This table gathers mean nearest-neighbour distance and energy above the bulk for 11 sheets that contain tin. All of them came from rev-vdW-DF2 calculations run in VASP.

| crystal | form | mean nearest-neighbour distance (Å) | energy above the bulk (J/m²) |
|---|---|---|---|
| Ge3SnSe3S | single layer | 2.61 | 1.04 |
| CdSn5O6 | 2 layers | 2.19 | 0.48 |
| HgSnSe2 | 2 layers | 2.70 | 0.35 |
| MoSn2S6 | 2 layers | 2.47 | 0.21 |
| GeSnSe4 | 2 layers | 2.63 | 0.32 |
| NbSnS4 | 2 layers | 2.48 | 0.36 |
| HfSn2Se5S | 2 layers | 2.66 | 0.29 |
| NiSnP2Se6 | 2 layers | 2.35 | 0.30 |
| Ti2MoSn2Se10 | single layer | 2.58 | 0.38 |
| Ge2Sn2TeS3 | single layer | 2.56 | 0.51 |
| SnSO4 | 2 layers | 1.61 | 0.78 |

Knowing the mean nearest-neighbour distance of a crystal here said little about its energy above the bulk. No crystal in the table exceeded the mean nearest-neighbour distance of HgSnSe2, which came to 2.70 Å, and none fell below the 1.61 Å of SnSO4. Ge3SnSe3S and Ti2MoSn2Se10 had nearly the same mean nearest-neighbour distance, 2.61 Å and 2.58 Å, but clearly different energies above the bulk: 1.04 J/m² and 0.38 J/m².